We calculated the change in volume per atom and distance to the site's neighbours of 8 sulfur-doped crystals with r2SCAN, using VASP. The table shows the results.

```
crystal      crystal structure                     defect  change in volume (%)  mean distance to neighbours (Å)
NiO                       R-3m  S-doped, cell of 28 atoms                   3.8                           2.2187
Si                    P6_3/mmc  S-doped, cell of 36 atoms                  -0.1                           2.4341
Mn2B                    I4/mcm  S-doped, cell of 24 atoms                   2.7                           2.2092
AlN                   P6_3/mmc  S-doped, cell of 48 atoms                   3.5                           2.2217
Al4Ga2As3P3                 Pm  S-doped, cell of 24 atoms                  -0.8                           2.4518
Na5H7Se4O18                P-1  S-doped, cell of 34 atoms                   6.2                           1.3444
HfNbCN                     R3m  S-doped, cell of 28 atoms                   3.6                           2.4726
LiZnSb            half-Heusler  S-doped, cell of 24 atoms                  -1.0                           2.6360
```

The distance to the site's neighbours and the change in volume per atom tend to move in opposite directions: a larger distance to the site's neighbours usually goes with a smaller change in volume per atom. S-doped HfNbCN goes against this tendency: its distance to the site's neighbours is larger than that of S-doped Si (2.4726 Å against 2.4341 Å), yet its change in volume per atom is larger (3.6 % against -0.1 %). Although S-doped Al4Ga2As3P3 and S-doped HfNbCN are close in distance to the site's neighbours (2.4518 Å against 2.4726 Å), their changes in volume per atom are clearly apart: -0.8 % for S-doped Al4Ga2As3P3 and 3.6 % for S-doped HfNbCN.